For 9 iron vacancies I calculated the defect formation energy, outward shift of the neighbours and maximum shift of a host atom with SevenNet-l3i5 in SevenNet. The results are in the table that follows.

```
crystal    crystal structure                                                                                       defect  defect formation energy (eV)  mean outward shift of neighbours (Å)  max. shift of a host atom (Å)
HfFe2            cubic Laves                                                                 Fe vacancy, cell of 23 atoms                         2.093                                 -0.03                          0.031
TaFeSb          half-Heusler                                                                 Fe vacancy, cell of 23 atoms                         1.917                                 -0.03                          0.073
FeCo3             Cu3Au type                                                                 Fe vacancy, cell of 31 atoms                         1.870                                 -0.05                          0.053
AlFe3             Cu3Au type                                                                 Fe vacancy, cell of 31 atoms                         1.707                                 -0.01                          0.071
FePd3             Cu3Au type                                                                 Fe vacancy, cell of 31 atoms                         1.580                                  0.02                          0.019
FeNi                  P4/mmm                                                                 Fe vacancy, cell of 31 atoms                         1.370                                 -0.02                          0.044
Fe2Ni3Pt3              P-4m2  Fe vacancy (next to 8 Ni and 4 Pt), −2% biaxial strain in the (001) plane, cell of 31 atoms                         1.352                                  0.00                          0.202
Fe                    I4/mmm                          Fe vacancy, −1% biaxial strain in the (001) plane, cell of 31 atoms                         1.277                                 -0.04                          0.052
FePd                  P4/mmm                        Fe vacancy, +1.2% biaxial strain in the (001) plane, cell of 31 atoms                         1.080                                 -0.05                          0.054
```

No crystal in the table exceeds the Fe vacancy in Fe2Ni3Pt3 in maximum shift of a host atom (0.202 Å), and none falls below the Fe vacancy in FePd3 (0.019 Å). Maximum shift of a host atom and defect formation energy do not appear to be related in any obvious way here. The Fe vacancy in FeCo3 and the Fe vacancy in Fe have nearly the same maximum shift of a host atom (0.053 Å and 0.052 Å) but clearly different defect formation energies (1.870 eV and 1.277 eV).

All defects here are neutral. Their energies refer to atoms exchanged with the pure elements.